Each row gives maximum atomic spin moment and gap between filled and empty levels for one of 7 point defects in crystals that contain boron. The values come from PBE0@PBE calculations in GPAW. All structures had first been relaxed using PBE.

```
crystal	crystal structure	defect	max. spin moment of an atom (μB)	gap between filled and empty levels (eV)
AlBN2	P-4m2	N vacancy, cell of 31 atoms	0.057	1.57
B3PN2	Cm	P vacancy (site 2 of 2), cell of 35 atoms	0.070	1.50
AlB2N3	Cm	N vacancy (next to 1 B), cell of 29 atoms	0.093	1.97
B3SbAs2	Cm	S-doped, cell of 36 atoms	0.123	1.39
ZrCdB2O6	R-3	Ge-doped, cell of 40 atoms	0.213	2.33
LuBO3	R-3c	Ge-doped, cell of 30 atoms	0.221	2.38
Mg2B2O5	P-1	5% N	0.291	3.92
```

Mg2B2O5 with 5% N has the largest gap between filled and empty levels in the table, at 3.92 eV. S-doped B3SbAs2 has the smallest, at 1.39 eV. Crystals with a larger maximum atomic spin moment mostly have a larger gap between filled and empty levels as well. The tendency does not hold for S-doped B3SbAs2 and the N vacancy in AlBN2. Here S-doped B3SbAs2 has the larger maximum atomic spin moment, 0.123 μB against 0.057 μB, but a smaller gap between filled and empty levels, 1.39 eV against 1.57 eV.